## Tabulated minimum optical phonon frequency and mean nearest-neighbour distance of crystals that contain palladium

The following table contains calculated values of the minimum optical phonon frequency and mean nearest-neighbour distance for 20 crystals that contain palladium. The calculations were performed in the unnamed plane-wave code with PBE.

| crystal | structure | min. optical phonon at Γ (cm⁻¹) | mean nearest-neighbour distance (Å) |
|---|---|---|---|
| In2CuAg4Pd | Pmm2 | 46 | 2.844 |
| AgAu2Pd | F-43m | 96 | 2.822 |
| Pd2SnBi | P-6m2 | 87 | 2.807 |
| Hf2Pd | antifluorite | 130 | 2.795 |
| BaPd2As2 | P4/mmm | 74 | 2.761 |
| KPd2As2 | P4/mmm | 75 | 2.740 |
| CuPd3Sn4 | P-3m1 | 62 | 2.735 |
| LaPd2As2 | P4/mmm | 76 | 2.723 |
| MnPd2Ge | Heusler | 98 | 2.694 |
| HfPdSi | Pnma | 92 | 2.578 |
| Al2Pd | antifluorite | 232 | 2.574 |
| Ni3Pd | Fm-3m | 164 | 2.514 |
| GdPd2P2 | I4/mmm | 62 | 2.502 |
| CaPd2P2 | I4/mmm | 71 | 2.498 |
| PdPtSiGe | Pmc2_1 | 62 | 2.457 |
| NiPd2IrGe2 | P2_1/m | 65 | 2.417 |
| NiPdSi2 | Pmn2_1 | 103 | 2.357 |
| NiPdSi2 | P2_1/m | 121 | 2.350 |
| Ni3PdSi4 | P2_1/m | 110 | 2.314 |
| ZnPd3O4 | Pm-3n | -272 | 2.089 |

The values of minimum optical phonon frequency do not follow those of mean nearest-neighbour distance in any recognizable pattern here. At 232 cm⁻¹, the minimum optical phonon frequency of Al2Pd is the highest in this set. That of ZnPd3O4, at -272 cm⁻¹, is the lowest. The table reports phonon frequencies, with imaginary frequencies given as negative values. A negative entry therefore signals that the structure is not stable in its present form.